**Selected crystals of four elements: calculated band gaps**

The 11 crystals of four elements below are listed with their band gaps, computed by G0W0@PBE in VASP 6.6.1. The geometries were taken from a prior relaxation with PBE. Mean atomic mass: computed from the formula, independent of the calculations.

| crystal | structure | mean atomic mass (u) | band gap (eV) |
|---|---|---|---|
| CsAu3AsCl | P3m1 | 139.03 | 1.001 |
| NaSbSeS | R3m | 63.95 | 1.370 |
| AlGa3As3P | Amm2 | 61.49 | 1.425 |
| YGa2BiO6 | R3 | 53.33 | 4.149 |
| Al2Ga2AsP3 | Fmm2 | 45.16 | 1.946 |
| Zr2HfTiO8 | P1 | 44.73 | 4.914 |
| ZrGeSn2O8 | Pmm2 | 44.11 | 1.669 |
| CsLiCrO4 | F-43m | 36.55 | 5.802 |
| AlGaPN | I2_12_12_1 | 35.42 | 2.453 |
| NaLaTi2O6 | I-42m | 35.36 | 3.453 |
| Mg2TiGeO6 | R3 | 26.51 | 5.300 |

A higher mean atomic mass mostly goes with a smaller band gap in these crystals. A deviation: YGa2BiO6 has mean atomic mass 53.33 u and band gap 4.149 eV, while ZrGeSn2O8 has mean atomic mass 44.11 u and band gap 1.669 eV. Although the mean atomic mass of YGa2BiO6 is higher, its band gap is larger. A further exception is Zr2HfTiO8. Its mean atomic mass of 44.73 u is higher than the 35.42 u of AlGaPN, yet its band gap of 4.914 eV is larger than the 2.453 eV of AlGaPN. Al2Ga2AsP3 and Zr2HfTiO8 have almost the same mean atomic mass (45.16 u and 44.73 u) but clearly different band gap (1.946 eV and 4.914 eV).